### Mean nearest-neighbour distance and density across a set of crystals with the zinc-blende structure

The table below gives the mean nearest-neighbour distance and density of 14 crystals with the zinc-blende structure, calculated with PET-OMat-S in UPET 0.3.1. The mean atomic mass follows from the formula of each crystal and was not calculated.

| crystal | mean nearest-neighbour distance (Å) | density (g/cm³) | mean atomic mass (u) |
|---|---|---|---|
| SnPb | 2.967 | 6.73 | 163.0 |
| TlSe | 2.918 | 6.15 | 141.7 |
| TaAs | 2.514 | 8.69 | 127.9 |
| PbS | 2.871 | 5.45 | 119.6 |
| MnTe | 2.764 | 4.66 | 91.3 |
| CrSb | 2.653 | 5.02 | 86.9 |
| RuSi | 2.303 | 5.70 | 64.6 |
| MoP | 2.346 | 5.30 | 63.5 |
| ZrN | 2.153 | 5.69 | 52.6 |
| BAs | 2.086 | 5.09 | 42.9 |
| TiS | 2.360 | 3.28 | 40.0 |
| ZnN | 1.982 | 5.50 | 39.7 |
| BP | 1.968 | 2.95 | 20.9 |
| BN | 1.568 | 3.47 | 12.4 |

- If we sort the table by mean nearest-neighbour distance, SnPb comes out on top with 2.967 Å and BN at the bottom with 1.568 Å.
- A higher mean atomic mass usually goes with a larger mean nearest-neighbour distance in this table. This is a tendency, and it has exceptions.
- The tendency does not hold everywhere. Take TaAs and MnTe: TaAs has the higher mean atomic mass, 127.9 u against 91.3 u, but its mean nearest-neighbour distance of 2.514 Å is smaller than the 2.764 Å of MnTe.
- The series BN 1.568 Å, BP 1.968 Å, BAs 2.086 Å swaps one element for its heavier neighbour in the same group, and the mean nearest-neighbour distance rises throughout.